Density, shear modulus and minimum optical phonon frequency of crystals that contain tantalum

For 10 crystals that contain tantalum, the table gives the density, shear modulus and minimum optical phonon frequency as calculated with SevenNet-0 using SevenNet 0.13.0.

| crystal | structure | density (g/cm³) | shear modulus (GPa) | min. optical phonon at Γ (cm⁻¹) |
|---|---|---|---|---|
| TaNbC2 | Imm2 | 10.529 | 109.7 | 141 |
| ErTaC2 | R-3m | 11.792 | 100.3 | 102 |
| TaCrC2 | R-3m | 10.634 | 93.2 | 84 |
| Ta2VN3 | Amm2 | 12.084 | 130.1 | 83 |
| TaNbMo4 | F-43m | 10.486 | 26.9 | 52 |
| CaTa2O6 | P4_2/mnm | 7.093 | 70.3 | 32 |
| Ta3Al3C5 | P6_3/mmc | 8.996 | 98.1 | 30 |
| Na2TaNbO6 | Amm2 | 4.007 | 14.7 | 29 |
| TaW3C2 | P6_3/mmc | 16.309 | 25.4 | -41 |
| K2TaNbS6 | Fm-3m | 3.969 | 33.4 | -164 |

TaNbC2 has the highest minimum optical phonon frequency in the table (141 cm⁻¹). The lowest belongs to K2TaNbS6 (-164 cm⁻¹). Where the shear modulus is higher, the minimum optical phonon frequency is usually higher as well. Ta2VN3 runs against this: its shear modulus is higher than that of ErTaC2 (130.1 GPa against 100.3 GPa), yet its minimum optical phonon frequency is lower (83 cm⁻¹ against 102 cm⁻¹). Phonon frequencies printed with a minus sign are imaginary. They show that the structure cannot remain stable in this form.